Calculated effective electron mass and band gap of crystals that contain silicon

Listed here are 9 crystals that contain silicon with their effective electron mass and band gap. The values were calculated with PBE+D3, using CP2K 2026.2. Before these calculations, the structures were relaxed with r2SCAN. The mean atomic mass is not a calculated result but follows directly from the formula.

```
crystal            electron mass (mₑ)  mean atomic mass (u)  band gap (eV)
CdSi2SnO7 (C2)                   0.37                  36.3           2.90
SnSiO4 (Pnc2)                    0.27                  35.1           2.51
K2SiF6 (Fm-3m)                   0.57                  24.5           7.71
Zn4SiGeSn2N8 (P1)                0.17                  44.5           1.43
SiSn3O8 (P2)                     0.21                  42.7           1.65
CdSiGeSnO7 (P1)                  0.30                  40.3           2.42
SiGeO4 (P2_1/c)                  0.36                  27.5           2.98
Zn2SiSnN4 (Pc)                   0.21                  41.7           1.72
Si3SnO8 (P2)                     0.36                  27.6           3.75
```

The effective electron mass ranges from 0.17 mₑ for Zn4SiGeSn2N8 to 0.57 mₑ for K2SiF6. On the whole, the effective electron mass is larger where the band gap is larger. The tendency does not hold for Si3SnO8 and CdSi2SnO7. With a band gap of 3.75 eV, Si3SnO8 exceeds CdSi2SnO7 (2.90 eV), while its effective electron mass of 0.36 mₑ is smaller than the 0.37 mₑ of CdSi2SnO7.

Whether every one of these crystals can actually be made is not shown by such calculations. Some are known only on paper.